Using SIESTA at the PBE level, I obtained the band gaps for 7 crystals of space group P-3m1 that contain bismuth, as tabulated below. Before these calculations, I relaxed the crystal structures with a different method, PBEsol. Unlike the other columns, the mean atomic mass requires no calculation and is derived from the formula alone.

| crystal | mean atomic mass (u) | band gap (eV) |
|---|---|---|
| NiPdBi2 | 146 | 0.000 |
| In2BiTe3 | 137 | 0.000 |
| Bi3Se2S | 136 | 0.000 |
| LuGa2BiO6 | 62 | 1.733 |
| LaGa2BiO6 | 58 | 2.273 |
| LaSc2BiO6 | 53 | 1.464 |
| LaAl2BiO6 | 50 | 2.232 |

I find a mean band gap of 1.925 eV for the 4 crystals that contain oxygen, and of 0.000 eV for all others. Across the table, the mean atomic mass and the band gap broadly move in opposite directions. Compare LuGa2BiO6 and LaSc2BiO6. The mean atomic mass of LuGa2BiO6 is higher (62 u against 53 u), but its band gap is larger (1.733 eV against 1.464 eV), contrary to the tendency.

These calculations do not show whether all of these crystals can be made, and some of them exist only on paper.